Point defects in crystals that contain cadmium and their outward shift of the neighbours and maximum shift of a host atom

This table gives calculated outward shift of the neighbours and maximum shift of a host atom for 6 point defects in crystals that contain cadmium. All values come from PET-MAD-S 1.6+D3(BJ) calculations that we run in UPET.

| crystal | crystal structure | defect | mean outward shift of neighbours (Å) | max. shift of a host atom (Å) |
|---|---|---|---|---|
| ZnCdTe2 | P3m1 | Te vacancy (site 2 of 6), cell of 35 atoms | −0.04 | 1.13 |
| ZnCd3Se4 | P3m1 | Cd-on-Se antisite (site 4 of 4), cell of 32 atoms | 0.14 | 0.48 |
| CdHg3Te4 | R3m | Te vacancy (site 3 of 4), cell of 31 atoms | −0.60 | 1.22 |
| ZnCd2HgTe4 | P3m1 | Hg-on-Cd antisite (site 2 of 2), cell of 32 atoms | 0.01 | 0.03 |
| ZnCdSeS | P3m1 | Se-on-S antisite, cell of 36 atoms | 0.08 | 0.08 |
| CdS | R3m | S vacancy, −0.75% biaxial strain in the (111) plane, cell of 31 atoms | −0.33 | 0.62 |

The Cd-on-Se antisite in ZnCd3Se4 has the largest outward shift of the neighbours in the table (0.14 Å), and the Te vacancy in CdHg3Te4 has the smallest outward shift of the neighbours (−0.60 Å). Crystals with a larger outward shift of the neighbours tend to have a smaller maximum shift of a host atom. The trend breaks for the Cd-on-Se antisite in ZnCd3Se4 and the Hg-on-Cd antisite in ZnCd2HgTe4. Although the outward shift of the neighbours of the Cd-on-Se antisite in ZnCd3Se4 is larger (0.14 Å, compared with 0.01 Å for the Hg-on-Cd antisite in ZnCd2HgTe4), the maximum shift of a host atom of the Cd-on-Se antisite in ZnCd3Se4 is larger (0.48 Å, compared with 0.03 Å).